## Calculated mean nearest-neighbour distance and maximum zone-centre phonon frequency without LO shift: crystals of four elements

The table lists mean nearest-neighbour distance and maximum zone-centre phonon frequency without LO shift for 13 crystals of four elements, calculated with MACE-MPA-0 in MACE.

| crystal | mean nearest-neighbour distance (Å) | max. phonon at Γ, no LO shift (cm⁻¹) |
|---|---|---|
| CrMoPb2O8 (I-4m2) | 1.89 | 874.5 |
| ScTaGe2O6 (Fm-3m) | 2.17 | 864.1 |
| CaZr2PbO6 (P4/mmm) | 2.25 | 774.4 |
| NbGaPb2O6 (P4/mmm) | 2.15 | 672.3 |
| Sc2AlGaN4 (P4/mmm) | 2.16 | 670.1 |
| EuZrSO2 (P4/mmm) | 2.36 | 448.2 |
| KMnCu3S4 (P-43m) | 2.31 | 386.0 |
| Ba6GeTeN2 (P-6m2) | 2.91 | 346.3 |
| GaIn2As2P (Cm) | 2.51 | 322.6 |
| MnFeCo5Pt (Pmmm) | 2.49 | 251.6 |
| Sr2TaAlTe6 (C2/m) | 2.88 | 229.9 |
| LaLuBiP (R3m) | 2.96 | 223.2 |
| BaZrAg2Te4 (Cmm2) | 2.85 | 219.3 |

As a tendency, maximum zone-centre phonon frequency without LO shift is lower in crystals whose mean nearest-neighbour distance is larger. Against the tendency: mean nearest-neighbour distance 2.17 Å for ScTaGe2O6 and 2.15 Å for NbGaPb2O6, maximum zone-centre phonon frequency without LO shift 864.1 cm⁻¹ and 672.3 cm⁻¹. The maximum zone-centre phonon frequency without LO shift of ScTaGe2O6 is thus higher despite its larger mean nearest-neighbour distance. Of the crystals listed, LaLuBiP has the largest mean nearest-neighbour distance and CrMoPb2O8 the smallest.